Crystals that contain tellurium: density, density of states near the Fermi level and volume per atom

VASP calculations at the rev-vdW-DF2 level provide the density, density of states near the Fermi level and volume per atom listed here for 10 crystals that contain tellurium.

| crystal | structure | density (g/cm³) | DOS within 0.2 eV of the Fermi level (states/eV per atom) | volume per atom (Å³) |
|---|---|---|---|---|
| ScTe | NiAs type | 5.68 | 0.837 | 25.233 |
| NbWTe2Se2 | P3m1 | 8.11 | 0.573 | 23.553 |
| Mo2GeSnTe6 | R3 | 6.58 | 0.458 | 28.994 |
| ZrTiTe4 | P-3m1 | 6.42 | 0.411 | 28.002 |
| Sn2Te2C | I4/mmm | 7.22 | 0.385 | 23.203 |
| CdPbTe2 | P-6m2 | 5.72 | 0.377 | 41.705 |
| GaSnBiTe4 | R3m | 6.92 | 0.363 | 31.109 |
| GaGeBiTe4 | R3m | 6.90 | 0.285 | 29.630 |
| ZrTeSe2 | Pm | 6.15 | 0.221 | 25.437 |
| TiPbTeO2 | Pmm2 | 6.66 | 0.107 | 20.671 |

Of all entries, ScTe has the highest density of states near the Fermi level, at 0.837 states/eV per atom, and TiPbTeO2 the lowest, at 0.107 states/eV per atom. Across the table, knowing the density of a crystal says little about its density of states near the Fermi level. Close in density (5.68 g/cm³ and 5.72 g/cm³), ScTe and CdPbTe2 are clearly apart in density of states near the Fermi level (0.837 states/eV per atom and 0.377 states/eV per atom).